The table lists the distance to the site's neighbours, change in volume per atom and maximum atomic spin moment of 10 point defects in crystals that contain molybdenum. All values were calculated with PBE+D3(BJ) in VASP 6.6.1.

| crystal | crystal structure | defect | mean distance to neighbours (Å) | change in volume (%) | max. spin moment of an atom (μB) |
|---|---|---|---|---|---|
| WMoO4 | P-6m2 | 6.25% F, −1% biaxial strain in the (0001) plane | 2.1880 | 0.468 | 0.3 |
| WMoS4 | P-3m1 | Fe-doped, cell of 48 atoms | 2.3243 | −0.272 | 1.8 |
| TaMoS4 | P-3m1 | Cr-doped, cell of 36 atoms | 2.3496 | −1.304 | 1.5 |
| VMoS4 | P-6m2 | W-doped, cell of 24 atoms | 2.3983 | 0.080 | 0.7 |
| VMoTe2S2 | P-6m2 | Al-doped, cell of 24 atoms | 2.4339 | 0.639 | 0.9 |
| MoSe2 | P6_3/mmc | Fe-doped, cell of 24 atoms | 2.4541 | −0.345 | 1.9 |
| VMoSe2S2 | P3m1 | W-doped, cell of 24 atoms | 2.4654 | 0.204 | 0.8 |
| VMo3S8 | P-6m2 | 12.5% Br | 2.5063 | 2.676 | 0.0 |
| NbMoTe2Se2 | P-6m2 | 25% V | 2.5353 | −0.778 | 0.9 |
| TaMoTeSe3 | P3m1 | V-doped, cell of 24 atoms | 2.5373 | −0.962 | 1.2 |

Crystals with a larger change in volume per atom mostly have a smaller maximum atomic spin moment. Al-doped VMoTe2S2 and W-doped VMoS4 form an exception. Al-doped VMoTe2S2 has the larger change in volume per atom of the two, with 0.639 % against 0.080 %. Its maximum atomic spin moment, however, is larger, with 0.9 μB against 0.7 μB. Fe-doped WMoS4 and NbMoTe2Se2 with 25% V form another exception. Fe-doped WMoS4 has the larger change in volume per atom, at −0.272 % against −0.778 %. Yet its maximum atomic spin moment is larger, at 1.8 μB against 0.9 μB. The mean maximum atomic spin moment is 0.6 μB for the 4 crystals that contain vanadium. It is 1.3 μB for all other crystals. No crystal in the table has a maximum atomic spin moment above that of Fe-doped MoSe2, which is 1.9 μB. None has a maximum atomic spin moment below that of VMo3S8 with 12.5% Br, which is 0.0 μB.